Table of lattice parameter a, maximum zone-centre phonon frequency without LO shift, density and band gap for crystals with the zinc-blende structure

Each row gives one of 14 crystals with the zinc-blende structure. The columns hold the lattice parameter a, maximum zone-centre phonon frequency without LO shift, density and band gap, as calculated with SCAN in VASP.

| crystal | a (Å) | max. phonon at Γ, no LO shift (cm⁻¹) | density (g/cm³) | band gap (eV) |
|---|---|---|---|---|
| HfC | 4.99 | 568.97 | 10.16 | 0.561 |
| HgO | 5.22 | 174.89 | 10.10 | 0.000 |
| HgTe | 6.49 | 91.94 | 7.98 | 0.000 |
| HgS | 5.90 | 145.43 | 7.51 | 0.000 |
| InN | 4.99 | 486.84 | 6.88 | 0.000 |
| ZnO | 4.55 | 379.75 | 5.73 | 1.059 |
| ZnTe | 6.09 | 182.78 | 5.69 | 1.617 |
| GeSn | 6.13 | 230.82 | 5.51 | 0.000 |
| BeTe | 5.64 | 468.37 | 5.06 | 2.245 |
| AlSb | 6.17 | 319.63 | 4.20 | 1.392 |
| AlAs | 5.67 | 364.96 | 3.71 | 1.749 |
| SiC | 4.35 | 789.24 | 3.23 | 1.709 |
| BP | 4.52 | 837.15 | 3.00 | 1.527 |
| MgS | 5.64 | 343.36 | 2.08 | 4.174 |

Where the density is higher, the band gap is mostly smaller. Compare BeTe with BP. The density of BeTe is higher, at 5.06 g/cm³ versus 3.00 g/cm³. Its band gap, at 2.245 eV versus 1.527 eV, is larger all the same. The 3 crystals that contain mercury have a mean band gap of 0.000 eV. The others have a mean of 1.458 eV.